I computed surface energy, electron affinity, minimum direct gap and mean nearest-neighbour distance for 11 films that contain sulfur with PBEsol, using the unnamed code. The results are in the table.

```json
[
  {"crystal": "Zn5Se2S3(100)", "crystal structure": "C2", "film": "8.6 Å", "surface energy (J/m²)": 0.9, "electron affinity (eV)": 4.2, "minimum direct gap (eV)": 1.51, "mean nearest-neighbour distance (Å)": 2.261},
  {"crystal": "Ca2SF2(11-20)", "crystal structure": "P-3m1", "film": "9.7 Å", "surface energy (J/m²)": 0.8, "electron affinity (eV)": 1.5, "minimum direct gap (eV)": 3.12, "mean nearest-neighbour distance (Å)": 2.367},
  {"crystal": "AgGaS2(110)", "crystal structure": "I-42d", "film": "6.0 Å", "surface energy (J/m²)": 0.4, "electron affinity (eV)": 4.2, "minimum direct gap (eV)": 1.80, "mean nearest-neighbour distance (Å)": 2.281},
  {"crystal": "Be4CdSe2S3(11-20)", "crystal structure": "R3m", "film": "7.2 Å", "surface energy (J/m²)": 0.4, "electron affinity (eV)": 3.3, "minimum direct gap (eV)": 2.74, "mean nearest-neighbour distance (Å)": 2.109},
  {"crystal": "Zn2Cd2SeS3(11-20)", "crystal structure": "R3m", "film": "8.0 Å", "surface energy (J/m²)": 0.4, "electron affinity (eV)": 4.1, "minimum direct gap (eV)": 1.80, "mean nearest-neighbour distance (Å)": 2.364},
  {"crystal": "Zn2SeS(11-20)", "crystal structure": "P3m1", "film": "9.7 Å", "surface energy (J/m²)": 0.4, "electron affinity (eV)": 3.7, "minimum direct gap (eV)": 2.19, "mean nearest-neighbour distance (Å)": 2.323},
  {"crystal": "InAgS2(010)", "crystal structure": "Pna2_1", "film": "16.3 Å", "surface energy (J/m²)": 0.4, "electron affinity (eV)": 4.9, "minimum direct gap (eV)": 0.85, "mean nearest-neighbour distance (Å)": 2.457},
  {"crystal": "PbSnS2(10-10)", "crystal structure": "R-3m", "film": "7.1 Å", "surface energy (J/m²)": 0.3, "electron affinity (eV)": 4.2, "minimum direct gap (eV)": 0.83, "mean nearest-neighbour distance (Å)": 2.663},
  {"crystal": "Zn2Cd3Se2S3(11-20)", "crystal structure": "R3m", "film": "4.0 Å", "surface energy (J/m²)": 0.3, "electron affinity (eV)": 3.7, "minimum direct gap (eV)": 2.20, "mean nearest-neighbour distance (Å)": 2.363},
  {"crystal": "Zn3Hg2SeS4(11-20)", "crystal structure": "R3m", "film": "4.0 Å", "surface energy (J/m²)": 0.3, "electron affinity (eV)": 3.8, "minimum direct gap (eV)": 1.94, "mean nearest-neighbour distance (Å)": 2.310},
  {"crystal": "Ag2SnSeS2(100)", "crystal structure": "Cmc2_1", "film": "12.2 Å", "surface energy (J/m²)": 0.2, "electron affinity (eV)": 4.5, "minimum direct gap (eV)": 0.85, "mean nearest-neighbour distance (Å)": 2.426}
]
```

The electron affinity and the minimum direct gap tend to move in opposite directions here. InAgS2(010) and PbSnS2(10-10) go against this. InAgS2(010) has the larger electron affinity (4.9 eV against 4.2 eV), yet its minimum direct gap is larger: 0.85 eV against 0.83 eV. I split the table: 3 crystals contain silver, with a mean electron affinity of 4.5 eV. The rest have a mean of 3.6 eV.